# Computed mean nearest-neighbour distance and c-axis product of resistivity and mean free path for a set of crystals of two elements

Below are 11 crystals of two elements with their mean nearest-neighbour distance and c-axis product of resistivity and mean free path. All values were calculated with PBE using VASP.

```json
[
  {"crystal": "Pt2O", "structure": "CdI2 type", "mean nearest-neighbour distance (Å)": 2.34, "c-axis product of resistivity and mean free path (×10⁻¹⁶ Ω m²)": 87.19},
  {"crystal": "VNi3", "structure": "I4/mmm", "mean nearest-neighbour distance (Å)": 2.50, "c-axis product of resistivity and mean free path (×10⁻¹⁶ Ω m²)": 12.31},
  {"crystal": "FeNi3", "structure": "P-6m2", "mean nearest-neighbour distance (Å)": 2.50, "c-axis product of resistivity and mean free path (×10⁻¹⁶ Ω m²)": 11.34},
  {"crystal": "Cu2Pt", "structure": "I4/mmm", "mean nearest-neighbour distance (Å)": 2.56, "c-axis product of resistivity and mean free path (×10⁻¹⁶ Ω m²)": 10.72},
  {"crystal": "Al4Ni", "structure": "R-3m", "mean nearest-neighbour distance (Å)": 2.62, "c-axis product of resistivity and mean free path (×10⁻¹⁶ Ω m²)": 7.54},
  {"crystal": "ZrS", "structure": "P4/nmm", "mean nearest-neighbour distance (Å)": 2.62, "c-axis product of resistivity and mean free path (×10⁻¹⁶ Ω m²)": 23.85},
  {"crystal": "AgMo", "structure": "P4/nmm", "mean nearest-neighbour distance (Å)": 2.71, "c-axis product of resistivity and mean free path (×10⁻¹⁶ Ω m²)": 9.52},
  {"crystal": "CuBi", "structure": "NiAs type", "mean nearest-neighbour distance (Å)": 2.73, "c-axis product of resistivity and mean free path (×10⁻¹⁶ Ω m²)": 8.98},
  {"crystal": "AuMo", "structure": "CsCl type", "mean nearest-neighbour distance (Å)": 2.80, "c-axis product of resistivity and mean free path (×10⁻¹⁶ Ω m²)": 5.04},
  {"crystal": "SrGa2", "structure": "P6/mmm", "mean nearest-neighbour distance (Å)": 2.84, "c-axis product of resistivity and mean free path (×10⁻¹⁶ Ω m²)": 34.05},
  {"crystal": "LiBi", "structure": "P4/mmm", "mean nearest-neighbour distance (Å)": 3.20, "c-axis product of resistivity and mean free path (×10⁻¹⁶ Ω m²)": 15.52}
]
```

Of all entries, Pt2O has the largest c-axis product of resistivity and mean free path, at 87.19 ×10⁻¹⁶ Ω m², and AuMo the smallest, at 5.04 ×10⁻¹⁶ Ω m². Here mean nearest-neighbour distance and c-axis product of resistivity and mean free path vary without a clear connection.